# Calculated maximum atomic spin moment, degree of spin polarisation near the Fermi level and density of states near the Fermi level of crystals that contain cobalt

For this screening we calculated the maximum atomic spin moment, degree of spin polarisation near the Fermi level and density of states near the Fermi level of 6 crystals that contain cobalt using PBE as implemented in FLEUR, and the results are collected in the table. The column with the mean atomic mass needs no calculation, since it follows from the chemical formula.

| crystal | structure | max. spin moment of an atom (μB) | degree of spin polarisation (%) | mean atomic mass (u) | DOS within 0.2 eV of the Fermi level (states/eV per atom) |
|---|---|---|---|---|---|
| FeCo2Pt | Heusler | 2.84 | 78.6 | 92 | 1.38 |
| CoCuAg2 | P-6m2 | 1.85 | 54.5 | 85 | 0.70 |
| Co2Cu | CdI2 type | 1.69 | 52.8 | 60 | 0.70 |
| MnCo7 | Cmm2 | 2.64 | 28.2 | 58 | 1.16 |
| Fe2CoNi | Pmmm | 2.64 | 64.7 | 57 | 1.00 |
| Mn2FeCo | P4/mmm | 2.73 | 80.1 | 56 | 1.00 |

The degree of spin polarisation near the Fermi level and the maximum atomic spin moment follow each other fairly well. A higher degree of spin polarisation near the Fermi level usually means a larger maximum atomic spin moment. An exception to this trend shows up with CoCuAg2 and MnCo7. Although CoCuAg2 has the higher degree of spin polarisation near the Fermi level of the two (54.5 % against 28.2 %), its maximum atomic spin moment is smaller, at 1.85 μB against 2.64 μB. Mn2FeCo stands out with the highest degree of spin polarisation near the Fermi level in the table (80.1 %), and MnCo7 has the lowest degree of spin polarisation near the Fermi level (28.2 %).